Here are 14 crystals of the Cu3Au type that contain platinum, each with its shear modulus and lattice parameter a. None of these numbers is measured. They come from EAM calculations that I ran in LAMMPS 22 Jul 2025.

```
crystal  shear modulus (GPa)  a (Å)
CoPt3                  80.78  3.821
AgPt3                  64.89  3.920
TiPt3                  47.56  3.957
Cu3Pt                  51.71  3.614
AlPt3                  60.83  3.916
Ag3Pt                  44.22  3.994
CuPt3                  75.36  3.818
NiPt3                  74.23  3.814
Pd3Pt                  60.22  3.882
PdPt3                  64.07  3.907
FePt3                  78.42  3.819
Fe3Pt                  36.02  3.627
Co3Pt                  54.65  3.620
Ni3Pt                  70.12  3.578
```

I looked for a link between the shear modulus and the lattice parameter a in these crystals and did not find a clear one. CoPt3 has the highest shear modulus here (80.78 GPa), while Fe3Pt sits at the other end with 36.02 GPa.